Table: maximum shift of a host atom and defect formation energy of point defects in crystals that contain iridium

Each row of the table is one of 11 point defects in crystals that contain iridium. The columns hold maximum shift of a host atom and defect formation energy, and these were computed in VASP 6.6.1 with PBEsol.

```
crystal      crystal structure                                             defect  max. shift of a host atom (Å)  defect formation energy (eV)
YIr2               cubic Laves                   H interstitial, cell of 25 atoms                          0.086                         0.263
TiIrSi2                 P2_1/m  Ir-on-Si antisite (6-fold site), cell of 32 atoms                          0.582                         0.660
SrIr2              cubic Laves                       Ir vacancy, cell of 23 atoms                          0.150                         0.829
Al6Ni2IrRu3               P4mm  Al-on-Ni antisite (site 2 of 2), cell of 24 atoms                          0.146                         1.294
IrMo                   WC type                   N interstitial, cell of 37 atoms                          0.132                         1.359
Ir3W                  P6_3/mmc                        W vacancy, cell of 23 atoms                          0.035                         1.598
MgIr2O4                 spinel                        O vacancy, cell of 27 atoms                          0.250                         2.704
LuIr                 CsCl type                       Lu vacancy, cell of 31 atoms                          0.107                         2.715
MgIr2Si                Heusler                Ir-on-Mg antisite, cell of 32 atoms                          0.013                         3.032
IrSb3                     Im-3                Ir-on-Sb antisite, cell of 32 atoms                          0.295                         4.346
Ir2Pb2O7                 Fd-3m                  Ir interstitial, cell of 45 atoms                          0.962                         5.899
```

Knowing the maximum shift of a host atom of a crystal here tells us little about its defect formation energy. The two are not clearly related. For the maximum shift of a host atom, the two ends of the range are the Ir interstitial in Ir2Pb2O7 and the Ir-on-Mg antisite in MgIr2Si. The Ir interstitial in Ir2Pb2O7 sits at the top with 0.962 Å, and the Ir-on-Mg antisite in MgIr2Si sits at the bottom with 0.013 Å. Two points apply to the defects. They are neutral, and their energies are for exchange of atoms with the pure elements.